Computed density of states near the Fermi level, maximum shift of a host atom and outward shift of the neighbours of point defects in crystals that contain germanium

Here is a table of 11 point defects in crystals that contain germanium with their density of states near the Fermi level, maximum shift of a host atom and outward shift of the neighbours, all calculated with PBEsol in Quantum ESPRESSO 7.5.

| crystal | crystal structure | defect | DOS within 0.4 eV of the Fermi level (states/eV per atom) | max. shift of a host atom (Å) | mean outward shift of neighbours (Å) |
|---|---|---|---|---|---|
| Mn3Ge | P6_3/mmc | Mn vacancy, cell of 23 atoms | 1.25 | 0.1 | -0.015 |
| Si3Ge | R-3m | Si-on-Ge antisite, cell of 32 atoms | 0.47 | 0.1 | -0.079 |
| NbGe2 | P6_222 | Nb-on-Ge antisite, cell of 27 atoms | 0.39 | 0.1 | 0.015 |
| W2Mo2Si7Ge | Pm | Si vacancy (site 1 of 7), cell of 23 atoms | 0.38 | 0.1 | -0.026 |
| TiPdGe | P-62m | Pd-on-Ge antisite (next to 6 Pd and 3 Ti), cell of 27 atoms | 0.69 | 0.1 | 0.024 |
| W3Si4Ge2 | Fmm2 | Si vacancy (next to 5 Si and 5 W), cell of 26 atoms | 0.34 | 0.2 | -0.010 |
| Pt2SiGe | P4mm | Pt-on-Ge antisite, cell of 32 atoms | 0.22 | 0.2 | 0.116 |
| TiSiGeC | P3m1 | Si vacancy, cell of 35 atoms | 0.23 | 0.4 | 0.030 |
| Si3Ge2C | I-4m2 | Si vacancy (next to 2 Ge and 2 Si), cell of 29 atoms | 0.06 | 0.5 | -0.359 |
| Ge5Sn | P3m1 | Ge vacancy (site 3 of 5), cell of 23 atoms | 0.25 | 1.1 | -0.457 |
| SiGeSn2 | P3m1 | Sn vacancy (next to 1 Ge and 3 Si), cell of 31 atoms | 0.27 | 2.3 | -0.735 |

The maximum shift of a host atom and the density of states near the Fermi level broadly run in opposite directions here. A larger maximum shift of a host atom usually means a lower density of states near the Fermi level, though not in every case. The trend does not hold everywhere. The Sn vacancy in SiGeSn2 has a larger maximum shift of a host atom than the Pt-on-Ge antisite in Pt2SiGe (2.3 Å vs. 0.2 Å), and still its density of states near the Fermi level (0.27 states/eV per atom) is higher than that of the Pt-on-Ge antisite in Pt2SiGe (0.22 states/eV per atom). Looking at the density of states near the Fermi level, the range runs from 0.06 states/eV per atom for the Si vacancy in Si3Ge2C up to 1.25 states/eV per atom for the Mn vacancy in Mn3Ge.